### On the volume per atom, minimum direct gap and maximum zone-centre phonon frequency without LO shift of crystals of space group I4_1/amd that contain oxygen

We calculated the volume per atom, minimum direct gap and maximum zone-centre phonon frequency without LO shift of 7 crystals of space group I4_1/amd that contain oxygen with LDA in Quantum ESPRESSO. The table reports the results.

```
crystal  volume per atom (Å³)  minimum direct gap (eV)  max. phonon at Γ, no LO shift (cm⁻¹)
ZrSiO4                  10.67                      5.1                                  1021
ZrCO4                    9.10                      4.6                                  1005
SiO2                     8.43                      7.2                                   939
GeO2                    10.24                      3.3                                   819
SnO2                    13.43                      2.1                                   743
TiO2                    11.05                      2.4                                   641
ZrO2                    13.91                      4.1                                   634
```

As a rule, a higher maximum zone-centre phonon frequency without LO shift goes with a smaller volume per atom, though the rule need not hold for every pair. The tendency does not hold for ZrSiO4 and SiO2. Although the maximum zone-centre phonon frequency without LO shift is higher for ZrSiO4, at 1021 cm⁻¹ compared with 939 cm⁻¹, its volume per atom of 10.67 Å³ is larger than the 8.43 Å³ of SiO2. At 1021 cm⁻¹, the maximum zone-centre phonon frequency without LO shift of ZrSiO4 is the highest in the table. At the other end stands ZrO2, with 634 cm⁻¹. TiO2 and ZrO2 match closely in maximum zone-centre phonon frequency without LO shift, at 641 cm⁻¹ and 634 cm⁻¹ respectively. Their volumes per atom, 11.05 Å³ and 13.91 Å³, do not. Down the group, the maximum zone-centre phonon frequency without LO shift decreases without interruption: SiO2 939 cm⁻¹, GeO2 819 cm⁻¹, SnO2 743 cm⁻¹.